## Table of formation energy and net spin moment per atom outside the frozen 4f shells for crystals that contain manganese

Calculated values of the formation energy and net spin moment per atom outside the frozen 4f shells follow for 7 crystals that contain manganese. The method is PBE, and the program is VASP 6.6.1. The mean atomic mass is not a calculated result. It follows from the formula.

| crystal | structure | formation energy (eV/atom) | net moment per atom, without frozen 4f (μB) | mean atomic mass (u) |
|---|---|---|---|---|
| Sm3Mn4Si4 | Immm | -0.447 | 0.00 | 71 |
| ErMnGe | Pnma | -0.534 | 0.00 | 98 |
| Nd2Mn3Ga9 | Cmcm | -0.337 | 0.53 | 77 |
| Sm3Mn4Co7B4 | Cmmm | -0.247 | 0.73 | 63 |
| Nd5Mn2Rh3 | I2_13 | -0.349 | 0.74 | 114 |
| HoMn16Co12 | I-43m | 0.097 | 0.79 | 60 |
| Ho3Mn5Cu2Au4 | Pmmn | -0.136 | 1.27 | 120 |

The net spin moment per atom outside the frozen 4f shells and the formation energy tend to rise together. An exception: Nd5Mn2Rh3, with a larger net spin moment per atom outside the frozen 4f shells than Nd2Mn3Ga9 (0.74 μB against 0.53 μB), has a formation energy of -0.349 eV/atom, which is lower than the -0.337 eV/atom of Nd2Mn3Ga9.